### Crystals that contain oxygen: density of states near the Fermi level and maximum atomic spin moment

The table below lists the density of states near the Fermi level and maximum atomic spin moment of 17 crystals that contain oxygen. I calculate all values with PBE in GPAW.

\begin{tabular}{lrrr}
\hline
crystal & structure & DOS within 0.2 eV of the Fermi level (states/eV per atom) & max. spin moment of an atom (μB) \\
\hline
BaCo2Bi2O & P4/mmm & 1.072 & 1.4 \\
MnCoO2 & I4\_1/amd & 1.059 & 3.9 \\
Fe3TeO6 & R3 & 0.712 & 3.6 \\
BaCoCO2 & P4/mmm & 0.698 & 0.9 \\
Mn6Cu2CO & P4/mmm & 0.658 & 3.1 \\
LaCoSO2 & Pmm2 & 0.587 & 0.4 \\
BaRu2PbO6 & P4/mmm & 0.561 & 1.1 \\
MgCdCu2O4 & Pm & 0.517 & 0.6 \\
SrFeO2 & P4/mmm & 0.496 & 2.9 \\
AlRuBi2O6 & I4/m & 0.494 & 0.8 \\
BaHfTi2O6 & P4/mmm & 0.490 & 0.1 \\
Sr2RhO4 & I4/mmm & 0.435 & 0.7 \\
CsYV2O6 & P4/mmm & 0.406 & 1.0 \\
MnFeO3 & R-3 & 0.372 & 3.5 \\
ScFeAu2O4 & P-3m1 & 0.363 & 3.9 \\
Ba2TaRuO6 & Fm-3m & 0.359 & 0.7 \\
Ba2ZrRuO6 & Fm-3m & 0.270 & 1.4 \\
\hline
\end{tabular}

The density of states near the Fermi level tells you little about the maximum atomic spin moment here. The two show no clear link in this table.